The numbers below are calculated, not measured. They give band gaps for 13 crystals of space group P-3m1, from HSE06@PBE runs in GPAW. All crystal structures come from an earlier relaxation with PBE+D3(BJ). I didn't calculate the mean atomic mass. It's taken from the formula of each crystal.

| crystal | band gap (eV) | mean atomic mass (u) |
|---|---|---|
| MgH2O2 | 6.4 | 12 |
| Mg4H2O5 | 6.2 | 16 |
| CdF2 | 4.5 | 50 |
| CdCl2 | 4.8 | 61 |
| Hf3SnS8 | 1.7 | 76 |
| CdBr2 | 3.8 | 91 |
| HfPtSe2S2 | 0.7 | 99 |
| WMoSe4 | 1.2 | 99 |
| HfSnSe4 | 1.0 | 102 |
| WTeS | 0.7 | 114 |
| CdI2 | 3.0 | 122 |
| WTeSe | 1.0 | 130 |
| CaPb3I8 | 3.3 | 140 |

There is a rough inverse trend. A larger band gap mostly comes with a lower mean atomic mass. Compare CaPb3I8 with HfPtSe2S2. CaPb3I8 has a larger band gap (3.3 eV against 0.7 eV). Its mean atomic mass, though, is higher: 140 u against 99 u.

The 4 crystals that contain selenium have a mean band gap of 1.0 eV. The others average 3.8 eV. Look at CdF2 4.5 eV, CdCl2 4.8 eV, CdBr2 3.8 eV, CdI2 3.0 eV. One element goes down its group, but the band gap doesn't move in one direction.